## Computed change in volume per atom, distance to the site's neighbours and maximum atomic spin moment for a set of phosphorus-doped crystals

The table lists 9 phosphorus-doped crystals with their change in volume per atom, distance to the site's neighbours and maximum atomic spin moment, calculated with PBE in VASP.

```
crystal,crystal structure,defect,change in volume (%),mean distance to neighbours (Å),max. spin moment of an atom (μB)
Bi2SeO2,I4/mmm,"P-doped, cell of 25 atoms",-0.163,3.57,0.23
Mn3SnN,R-3m,"P-doped, cell of 30 atoms",4.604,2.24,2.70
MgO,I4/mmm,"P-doped, −1.2% biaxial strain in the (001) plane, cell of 32 atoms",4.348,2.32,0.30
BaMgSe2,R-3m,"P-doped, cell of 28 atoms",-0.381,2.79,0.27
GaInO3,P6_3/mmc,"P-doped, cell of 30 atoms",4.585,2.23,0.32
Al2O3,R-3,"P-doped, cell of 40 atoms",4.439,2.32,0.33
SnS2,Fd-3m,"P-doped, cell of 24 atoms",1.188,2.61,0.28
MgZn5O6,P3m1,"P-doped, cell of 36 atoms",3.184,2.28,0.25
ZnCdO2,R3m,"P-doped, cell of 28 atoms",3.272,2.42,0.27
```

The largest change in volume per atom in the table is found for P-doped Mn3SnN (4.604 %), the smallest for P-doped BaMgSe2 (−0.381 %). Crystals with a larger distance to the site's neighbours mostly have a smaller change in volume per atom. Against the tendency, the change in volume per atom of P-doped MgO is larger than that of P-doped MgZn5O6 (4.348 % against 3.184 %), although P-doped MgO has the larger distance to the site's neighbours (2.32 Å against 2.28 Å).